Table of band gap and effective electron mass for crystals of three elements

Using GPAW with revPBE, the band gap and effective electron mass were calculated for 9 crystals of three elements. The table shows the results. Structures were not relaxed with the method used here but earlier, with r2SCAN. The mean atomic mass follows from the chemical formula alone and did not need any calculation.

| crystal | band gap (eV) | electron mass (mₑ) | mean atomic mass (u) |
|---|---|---|---|
| ZrHf3O8 (P-4m2) | 4.44 | 1.04 | 63 |
| CdPbSe2 (P-4m2) | 0.86 | 0.31 | 119 |
| Hf3TiO8 (P-4m2) | 2.39 | 1.35 | 59 |
| CdZnS2 (P3m1) | 1.35 | 0.16 | 60 |
| SnSiO4 (Fmmm) | 2.40 | 0.55 | 35 |
| Ti3GeO8 (Pmmm) | 1.47 | 0.63 | 29 |
| SnSiO4 (Pmma) | 2.46 | 0.52 | 35 |
| Si3SnO8 (Fmm2) | 3.65 | 0.88 | 28 |
| Tl3AsSe3 (R3m) | 0.80 | 0.34 | 132 |

- In most cases, a crystal with a larger effective electron mass also has a larger band gap.
- Compare Hf3TiO8 with SnSiO4 (Pmma). The effective electron mass of Hf3TiO8 is larger (1.35 mₑ against 0.52 mₑ), while its band gap is smaller (2.39 eV against 2.46 eV).
- Likewise, Tl3AsSe3 does not fit the pattern when set beside CdZnS2. Its effective electron mass is larger (0.34 mₑ against 0.16 mₑ), yet the band gap of Tl3AsSe3 is smaller than that of CdZnS2, 0.80 eV against 1.35 eV.